Crystals that contain tantalum: density and mean nearest-neighbour distance

Calculations with PBEsol in Quantum ESPRESSO give the density and mean nearest-neighbour distance for the 13 crystals that contain tantalum in the table below. Note the difference in origin: the mean atomic mass follows from the formula, while the other values were calculated.

| crystal | structure | density (g/cm³) | mean nearest-neighbour distance (Å) | mean atomic mass (u) |
|---|---|---|---|---|
| TaRuP | half-Heusler | 10.70 | 2.51 | 104.3 |
| TaVGe2 | Pmm2 | 10.26 | 2.62 | 94.3 |
| Ta4Ru2C3N3 | P-62m | 13.23 | 2.19 | 83.7 |
| TaCu3Se3S | R3m | 6.25 | 2.35 | 80.1 |
| TaWMo2N4 | P3m1 | 12.67 | 2.15 | 76.6 |
| CaTa3Pb2O9 | P4/mmm | 9.71 | 2.16 | 76.1 |
| Ba3Ta2PbO9 | P-3m1 | 7.96 | 2.17 | 75.0 |
| TaNb2N3 | P-6m2 | 10.64 | 2.21 | 68.1 |
| TaNb3N4 | Pmm2 | 10.04 | 2.21 | 64.5 |
| TaO2F | P4/mmm | 6.36 | 1.96 | 58.0 |
| LiLaTa2O7 | I-4m2 | 6.98 | 2.01 | 56.3 |
| TaNb3O8 | C2/m | 6.98 | 2.01 | 49.0 |
| ScTaO4 | I-4m2 | 6.17 | 1.98 | 48.3 |

On the whole, the mean nearest-neighbour distance is larger where the mean atomic mass is higher, although this is a tendency and not a strict rule. TaWMo2N4 and TaNb3N4 go against the tendency. Although the mean atomic mass of TaWMo2N4 is higher (76.6 u versus 64.5 u), its mean nearest-neighbour distance is smaller than that of TaNb3N4 (2.15 Å versus 2.21 Å). The mean nearest-neighbour distance is largest for TaVGe2, at 2.62 Å, and smallest for TaO2F, at 1.96 Å.